Below are 8 crystals that contain tellurium. Their volumes per atom come from PET-MAD-S 1.6 calculations run in UPET. Unlike the other columns, the mean atomic mass comes from the formula, not from the calculations.

| crystal | structure | mean atomic mass (u) | volume per atom (Å³) |
|---|---|---|---|
| Pb6Te2SeS3 | C2/m | 139.5 | 29.90 |
| Mg2CdHg2Te5 | I-4m2 | 120.0 | 34.74 |
| HgCdTe2 | P-6m2 | 142.1 | 34.53 |
| Cd5Te4Se | Cm | 115.1 | 33.91 |
| MgCdTeS | P3m1 | 74.1 | 29.02 |
| ZnCd5Te6 | C2/m | 116.1 | 28.41 |
| MgZn7Te8 | Pm | 93.9 | 29.13 |
| Sc6CoTe2 | P-62m | 64.9 | 21.58 |

In most cases a crystal whose volume per atom is larger than another's also has a mean atomic mass that is higher. This does not hold for MgZn7Te8 against ZnCd5Te6. With 29.13 Å³ its volume per atom is larger than the 28.41 Å³ of ZnCd5Te6, but its mean atomic mass is lower: 93.9 u compared with 116.1 u. Of the crystals in the table, Mg2CdHg2Te5 has the largest volume per atom, 34.74 Å³, and Sc6CoTe2 the smallest, 21.58 Å³. Averaged over the 5 crystals that contain cadmium, the volume per atom is 32.12 Å³. Over the rest it is 26.87 Å³.